The table lists the bulk modulus, longitudinal speed of sound and formation energy of 10 crystals of space group P3m1, calculated with PET-OMAD-S in UPET.

```
crystal       bulk modulus (GPa)  longitudinal speed of sound (km/s)  formation energy (eV/atom)
Ti3AlN4                    201.7                                8.65                      -1.479
YInN2                      117.6                                5.31                      -0.806
Al2Ga3InP6                  76.6                                5.91                      -0.403
Ga2InAs2P                   62.6                                4.53                      -0.258
Zn3Cd3TeS5                  61.2                                4.23                      -0.628
Zn2CdHgSe2S2                60.3                                3.88                      -0.550
ZnHg3Se4                    52.0                                3.11                      -0.296
Zn2HgTe2Se                  48.8                                3.38                      -0.354
ZnPb4TeSe4                  41.3                                2.93                      -0.483
KNa5Sb2                     17.8                                3.49                      -0.424
```

Crystals with a higher longitudinal speed of sound tend to have a higher bulk modulus as well. An exception to this tendency is KNa5Sb2: its longitudinal speed of sound is higher than that of ZnHg3Se4 (3.49 km/s against 3.11 km/s), yet its bulk modulus is lower (17.8 GPa against 52.0 GPa).

Whether each of these crystals can actually be made is not established by such calculations, and some are known only on paper.